Crystals of space group P4mm: calculated net spin moment per atom and density of states near the Fermi level

I calculated the net spin moment per atom and density of states near the Fermi level of 8 crystals of space group P4mm with r2SCAN in the unnamed plane-wave code and list the results in the table below. For the crystal structures, I relied on a prior relaxation performed with PBE. I stress that calculations of this kind cannot tell whether every crystal here can be synthesised. Some are known only on paper.

| crystal | net moment per atom (μB) | DOS within 0.2 eV of the Fermi level (states/eV per atom) |
|---|---|---|
| SrRu2PbO6 | 0.4 | 0.3 |
| ScTaFeCo | 0.3 | 0.5 |
| Mn3Co3Pt2 | 2.3 | 0.5 |
| Fe2Co2Ni3Pt | 1.5 | 0.6 |
| Sc2V2SiGe | 0.2 | 0.6 |
| MnCo2Pd | 2.0 | 0.6 |
| Co2CuPd | 1.0 | 0.6 |
| FeCoNiPt | 1.5 | 0.8 |

Mn3Co3Pt2 shows the largest net spin moment per atom in the table, 2.3 μB, while Sc2V2SiGe shows the smallest, 0.2 μB. I find no clear relation between the density of states near the Fermi level and the net spin moment per atom in this set. The 3 crystals that contain platinum have a mean net spin moment per atom of 1.8 μB, against 0.8 μB for the rest.